The table lists 16 films that contain silicon. For each, it gives the ionisation energy, band gap and surface energy. The values were calculated with r2SCAN in VASP 6.6.1.

```
crystal,crystal structure,film,ionisation energy (eV),band gap (eV),surface energy (J/m²)
SiGeO4(001),P-42_1m,5.6 Å,8.4,3.65,1.1
Rb2SiI5Br(100),I4mm,11.8 Å,5.9,0.73,0.1
Cs2SiF6(110),Fm-3m,6.3 Å,8.1,7.42,0.2
NaLiSiH6(110),F-43m,10.0 Å,5.0,2.41,0.4
LiSi2N3(110),Cmc2_1,13.8 Å,5.7,4.23,1.9
TiSiO4(100),C2/m,8.9 Å,6.0,1.77,1.1
HfSiC2(11-20),P3m1,8.4 Å,3.9,1.45,1.5
Ba2Si(111),antifluorite,4.6 Å,2.1,0.39,0.3
SiO2(001),rutile,5.3 Å,8.3,5.13,1.0
SnSiO4(100),Pmn2_1,5.9 Å,7.8,1.97,0.9
TiSiC2(11-20),P3m1,4.9 Å,4.3,0.58,2.2
TiSi3C4(11-20),P3m1,7.8 Å,4.8,1.00,2.4
Mg2Si(110),antifluorite,11.2 Å,4.1,0.60,0.9
CdSiBi2(110),I-42d,4.6 Å,4.7,0.54,0.3
SiGeSnN4(010),P2_1/m,7.9 Å,5.9,0.46,2.0
Si3Ge4C(11-20),P3m1,3.7 Å,5.0,0.85,0.6
```

Ionisation energy and band gap tended to rise together. A higher ionisation energy usually came with a larger band gap. An exception appeared with SiGeSnN4(010). Its ionisation energy of 5.9 eV exceeded the 3.9 eV of HfSiC2(11-20). Its band gap of 0.46 eV was nonetheless smaller than that of HfSiC2(11-20), which was 1.45 eV. The highest ionisation energy belonged to SiGeO4(001). It came to 8.4 eV. The lowest belonged to Ba2Si(111), at 2.1 eV.